How crystals that contain lithium compare in mean nearest-neighbour distance, Debye temperature and shear modulus

For 8 crystals that contain lithium, we calculate the mean nearest-neighbour distance, Debye temperature and shear modulus with PBEsol, running the calculations in Quantum ESPRESSO 7.5, and collect the results in the table below.

| crystal | mean nearest-neighbour distance (Å) | elastic Debye temperature (K) | shear modulus (GPa) |
|---|---|---|---|
| Na2LiRh3O6 (C2/m) | 2.115 | 496.6 | 65.04 |
| Li8SeO3 (Pm-3m) | 2.127 | 563.0 | 33.56 |
| Li3P (P6_3/mmc) | 2.458 | 655.5 | 35.46 |
| LiTaSe2 (P6_3/mmc) | 2.606 | 322.8 | 53.11 |
| Na3Li3Br2Cl4 (C2/m) | 2.614 | 298.8 | 16.15 |
| LiAgSe (half-Heusler) | 2.657 | 231.1 | 19.10 |
| LiIn2Pt (Heusler) | 2.817 | 238.7 | 35.39 |
| KLi3I4 (Pm-3m) | 3.147 | 173.3 | 10.26 |

Between Na2LiRh3O6, at 2.115 Å, and KLi3I4, at 3.147 Å, lie the mean nearest-neighbour distances of all the other crystals. The table shows an opposing tendency: a larger mean nearest-neighbour distance usually goes with a lower Debye temperature. The trend does not hold for Li3P and Na2LiRh3O6. The mean nearest-neighbour distance of Li3P (2.458 Å) exceeds that of Na2LiRh3O6 (2.115 Å), while the Debye temperature of Li3P (655.5 K) is higher than the 496.6 K of Na2LiRh3O6.